For 11 point defects in crystals that contain phosphorus, the maximum shift of a host atom and outward shift of the neighbours were computed at the PET-OMat-S level in UPET and are listed here.

\begin{tabular}{lrrrr}
\hline
crystal & crystal structure & defect & max. shift of a host atom (Å) & mean outward shift of neighbours (Å) \\
\hline
TiZn3AgP4 & P-43m & P-on-Ti antisite, cell of 36 atoms & 0.255 & -0.111 \\
Al4Ga2P3N3 & P3m1 & N vacancy (site 1 of 3), cell of 47 atoms & 0.325 & 0.015 \\
AlGaPN & P3m1 & N-on-Ga antisite, cell of 36 atoms & 0.521 & 0.324 \\
Al6Sb3As2P & P3m1 & Sb vacancy (site 2 of 3), cell of 47 atoms & 0.417 & -0.274 \\
Al5SbAs2P2 & Imm2 & Sb-on-Al antisite (next to 4 As), cell of 30 atoms & 0.294 & 0.275 \\
InBSbP & R3m & In vacancy, cell of 27 atoms & 0.409 & -0.375 \\
MgSiP2 & I-42d & Si-on-P antisite, cell of 32 atoms & 0.093 & 0.039 \\
BPO4 & I-4 & P-on-B antisite, cell of 30 atoms & 0.691 & 0.132 \\
AlGaSbP & Pmm2 & P-on-Ga antisite, cell of 32 atoms & 0.194 & 0.021 \\
OsP2 & Pnnm & Os-on-P antisite, cell of 24 atoms & 0.169 & 0.071 \\
Ta2Nb2AsP3 & Cm & As-on-P antisite (site 2 of 3), cell of 24 atoms & 0.052 & 0.046 \\
\hline
\end{tabular}

Of the crystals in the table, the P-on-B antisite in BPO4 had the largest maximum shift of a host atom (0.691 Å) and the As-on-P antisite in Ta2Nb2AsP3 the smallest maximum shift of a host atom (0.052 Å). In this table, the outward shift of the neighbours and the maximum shift of a host atom showed no clear relation to each other.